Maximum zone-centre phonon frequency without LO shift, volume per atom and Young's modulus across crystals of four elements

Below are 18 crystals of four elements. For each one, the table gives maximum zone-centre phonon frequency without LO shift, volume per atom and Young's modulus. The values come from PET-OMat-S calculations in UPET 0.3.1.

| crystal | structure | max. phonon at Γ, no LO shift (cm⁻¹) | volume per atom (Å³) | Young's modulus (GPa) |
|---|---|---|---|---|
| CoNiAu2Sn4 | P2/m | 226 | 19.99 | 98.39 |
| Cd5HgTe5S | Cm | 227 | 34.57 | 35.13 |
| Sr2ZnAsP | Cmc2_1 | 248 | 26.72 | 66.54 |
| Zr2VMn4W | R-3m | 266 | 14.28 | 174.69 |
| Al2GaInSb4 | Pm | 297 | 31.71 | 60.63 |
| Al4NiCu2Pt | Pmm2 | 328 | 13.37 | 117.67 |
| MgTiBi2S6 | R3 | 334 | 23.19 | 59.80 |
| CsKCr4As4 | C2/m | 338 | 21.23 | 63.66 |
| Co2Pd4SiGe2 | Pm | 355 | 14.25 | 117.14 |
| Al8Ni2PtRu | C2 | 383 | 15.61 | 118.34 |
| Ti3Co2NiSi3 | Amm2 | 425 | 13.04 | 228.10 |
| YAlInN3 | P3m1 | 611 | 12.07 | 209.55 |
| Hf3V2CN4 | R-3m | 634 | 10.68 | 344.92 |
| TbCoAgB2 | I-4m2 | 641 | 12.88 | 191.85 |
| HfTi4C2N3 | Imm2 | 663 | 10.34 | 425.17 |
| Sc4Al3InN8 | C2/m | 677 | 10.59 | 326.14 |
| Al3Fe3S4O4 | R3m | 721 | 13.99 | 59.65 |
| TaIr2RuO8 | Cmm2 | 772 | 11.24 | 243.89 |

Volume per atom and maximum zone-centre phonon frequency without LO shift tend to move in opposite directions. Where the volume per atom is larger, the maximum zone-centre phonon frequency without LO shift is usually lower. Compare Al2GaInSb4 with CoNiAu2Sn4. Al2GaInSb4 has the larger volume per atom: 31.71 Å³ against 19.99 Å³. Its maximum zone-centre phonon frequency without LO shift is higher, though: 297 cm⁻¹ against 226 cm⁻¹. 4 crystals here contain nitrogen. Their mean maximum zone-centre phonon frequency without LO shift is 646 cm⁻¹. For the others, it is 397 cm⁻¹.